### Crystals that contain sodium: Young's modulus, electronic permittivity and bulk modulus

None of the values in this table are measured. The Young's modulus, electronic permittivity and bulk modulus of these 12 crystals that contain sodium come from PBE calculations carried out in VASP 6.6.1.

| crystal | Young's modulus (GPa) | electronic relative permittivity | bulk modulus (GPa) |
|---|---|---|---|
| Na4BrCl3 (I4/mmm) | 34.09 | 2.57 | 23.0 |
| KNaGeF6 (F-43m) | 44.06 | 1.87 | 32.6 |
| KNa3Te2 (P-4m2) | 18.70 | 4.13 | 17.0 |
| K3NaSe2 (P-4m2) | 13.78 | 3.47 | 17.2 |
| NaLuO2 (I4_1/amd) | 173.31 | 3.64 | 108.3 |
| RbNaTiF6 (F-43m) | 39.67 | 2.09 | 30.3 |
| NaLiSe (half-Heusler) | 30.21 | 4.06 | 27.8 |
| NaLiMgC2O6 (R3) | 75.07 | 2.48 | 49.6 |
| Na3LiBr4 (Pm-3m) | 30.45 | 2.94 | 20.7 |
| KNaNbSbO6 (F-43m) | 270.34 | 4.75 | 167.4 |
| Na3CuBr4 (P-43m) | 9.93 | 2.81 | 18.2 |
| NaF (rock salt) | 74.12 | 1.85 | 46.0 |

If we sort the table by Young's modulus, KNaNbSbO6 comes out on top with 270.34 GPa and Na3CuBr4 at the bottom with 9.93 GPa. You will see that bulk modulus and Young's modulus tend to rise together: where the bulk modulus is higher, the Young's modulus is mostly higher as well. Na3CuBr4 and KNa3Te2 run against this: Na3CuBr4 has the higher bulk modulus (18.2 GPa against 17.0 GPa), yet its Young's modulus is lower (9.93 GPa against 18.70 GPa). Averaged over the 3 crystals that contain oxygen, the Young's modulus is 172.91 GPa, compared with 32.78 GPa for the remaining ones.